# Volume per atom, density and maximum zone-centre phonon frequency without LO shift of crystals that contain lithium

Calculations with SevenNet-l3i5 in SevenNet give the volume per atom, density and maximum zone-centre phonon frequency without LO shift for the 17 crystals that contain lithium in the table below. The mean atomic mass is fixed by the composition, so it is given here without any calculation.

```
crystal	mean atomic mass (u)	volume per atom (Å³)	density (g/cm³)	max. phonon at Γ, no LO shift (cm⁻¹)
LiTlAg2 (I4/mmm)	106.77	19.08	9.290	257
LiDy4Cd2Fe (R-3m)	117.20	24.73	7.870	265
LiBiO2 (R-3m)	61.98	13.76	7.480	439
LiWO3 (R-3c)	47.76	10.99	7.212	621
LiAuB2C2 (P-3m1)	41.59	9.97	6.925	1091
Li2Hg2Sn2Sb3As (Fmm2)	109.27	29.39	6.174	222
LiSmO2 (P6_3/mmc)	47.32	16.60	4.734	911
LiGaTeS (P3m1)	59.08	21.06	4.658	307
Li2ZnCdF6 (R3)	30.57	11.78	4.308	432
LiInSe2 (P-4m2)	69.93	27.09	4.287	323
LiAl2Cu2 (P4/nmm)	37.60	15.85	3.939	367
SrLiGaP2 (I-4m2)	45.25	20.17	3.725	410
Li3SbTe3S (R3m)	69.68	34.63	3.341	378
Li6AsPO8 (P23)	17.22	10.35	2.764	968
SrLi (CsCl type)	47.28	38.29	2.050	210
NaLiS2 (P3m1)	23.51	19.68	1.984	408
Na2LiS3 (Amm2)	24.85	21.16	1.950	422
```

Of all the crystals in the table, LiTlAg2 has the highest density, 9.290 g/cm³, and Na2LiS3 the lowest, 1.950 g/cm³. If we compare two crystals, the one with the higher mean atomic mass will in most cases also have the higher density. Li3SbTe3S and LiAuB2C2 go against the tendency. Although the mean atomic mass of Li3SbTe3S is higher (69.68 u versus 41.59 u), its density is lower than that of LiAuB2C2 (3.341 g/cm³ versus 6.925 g/cm³). Although the atoms of Li3SbTe3S are heavier, it is the less dense of the two. The reason is that they take up more room: 34.63 Å³ per atom against 9.97 Å³ for LiAuB2C2. A further exception is found for LiInSe2 and LiWO3. The mean atomic mass of LiInSe2 is higher (69.93 u against 47.76 u), but its density of 4.287 g/cm³ is lower than the 7.212 g/cm³ of LiWO3. One might expect LiInSe2 to be denser than LiWO3, since its atoms are heavier. Each atom, however, occupies more room (27.09 Å³ compared with 10.99 Å³), and this is why LiInSe2 ends up less dense. The mean atomic mass hardly differs between LiWO3 (47.76 u) and SrLi (47.28 u). Their densities, however, are quite different, 7.212 g/cm³ against 2.050 g/cm³. Of the crystals in the table, 4 contain sulfur. Their mean density is 2.983 g/cm³, while that of the others is 5.443 g/cm³.

Keep in mind that such calculations cannot show whether every one of these crystals can be made, and some are known only on paper.